The effective hole mass and band gap were calculated for 14 sheets that contain selenium. The method is GLLB-SC. The program is GPAW. The crystal structures were relaxed beforehand with a different method, r2SCAN+D3(BJ).

```
crystal            form  hole mass (mₑ)  band gap (eV)
AlSe       single layer             0.8           3.00
W3SeS5     single layer             0.4           2.41
W2Se3S     single layer             0.4           2.19
GaSe           4 layers             3.2           2.12
W2TeSe2S   single layer             0.5           2.02
Sn3Se2S4       2 layers             0.4           1.80
MoSe2          2 layers             1.4           1.79
MoTeSe     single layer             0.7           1.77
ZrSeS      single layer             0.3           1.74
InSe           3 layers             3.3           1.65
Ga2TeSe        3 layers             0.2           1.28
SnSeS          5 layers             0.4           0.83
HfPtSe2S2      2 layers             0.4           0.68
WTeSe          3 layers             0.8           0.42
```

In this table, the band gap does not follow the effective hole mass in any clear way.